# Maximum gap near the Fermi level and maximum atomic spin moment of cadmium-doped crystals

Each row holds one of 9 cadmium-doped crystals, with its maximum gap near the Fermi level and maximum atomic spin moment as calculated by HSE06 in VASP 6.6.1. Before these calculations, we relax all crystal structures with PBE.

| crystal | crystal structure | defect | max. gap near the Fermi level (eV) | max. spin moment of an atom (μB) |
|---|---|---|---|---|
| AlAs | zinc blende | Cd-doped, cell of 54 atoms | 1.987 | 0.072 |
| LaFe2BiO6 | R3 | Cd-doped, cell of 30 atoms | 2.372 | 4.159 |
| CsTlBrCl | P4mm | Cd-doped, cell of 32 atoms | 1.374 | 0.348 |
| TlI | I4/mmm | Cd-doped, +1% biaxial strain in the (001) plane, cell of 32 atoms | 0.991 | 0.353 |
| InAlN2 | P3m1 | Cd-doped, +1.5% biaxial strain in the (0001) plane, cell of 36 atoms | 1.441 | 0.178 |
| YAlO3 | R-3c | Cd-doped, cell of 40 atoms | 5.660 | 0.106 |
| TlPt2S3 | P-3m1 | Cd-doped, cell of 36 atoms | 0.587 | 0.159 |
| Ga2InN3 | P-3m1 | Cd-doped, cell of 24 atoms | 0.845 | 0.097 |
| GaInSe2 | – | Cd-doped, sheet, cell of 36 atoms | 1.203 | 0.142 |

The maximum gap near the Fermi level varies without any clear dependence on the maximum atomic spin moment.